**Crystals of space group R3m and their band gap and volume per atom**

This table covers 13 crystals of space group R3m. For each crystal it gives the band gap and volume per atom. The values come from calculations with r2SCAN in GPAW.

<table>
<tr><th>crystal</th><th>band gap (eV)</th><th>volume per atom (Å³)</th></tr>
<tr><td>Mg2AuN</td><td>0.00</td><td>14.4</td></tr>
<tr><td>MgSnBi2</td><td>0.00</td><td>37.3</td></tr>
<tr><td>TlBiTeSe</td><td>0.59</td><td>32.8</td></tr>
<tr><td>ZnGaPS</td><td>2.28</td><td>20.1</td></tr>
<tr><td>MgSnAs2</td><td>0.00</td><td>27.7</td></tr>
<tr><td>ZrTiPb2O6</td><td>3.00</td><td>13.5</td></tr>
<tr><td>Cd3GeS4</td><td>0.00</td><td>20.4</td></tr>
<tr><td>MgSnSb2</td><td>0.00</td><td>34.8</td></tr>
<tr><td>Ge4Sn3C</td><td>0.00</td><td>23.7</td></tr>
<tr><td>HfMoSiC</td><td>0.00</td><td>14.3</td></tr>
<tr><td>GaInSe2</td><td>0.00</td><td>24.6</td></tr>
<tr><td>Al2BiAs</td><td>0.15</td><td>27.3</td></tr>
<tr><td>TaWSiC</td><td>0.00</td><td>13.5</td></tr>
</table>

Sort the crystals by volume per atom. The band gap then follows no clear trend. Group the crystals by whether they contain bismuth. There are 3 that do, with a mean volume per atom of 32.5 Å³. The others have a mean volume per atom of 20.7 Å³.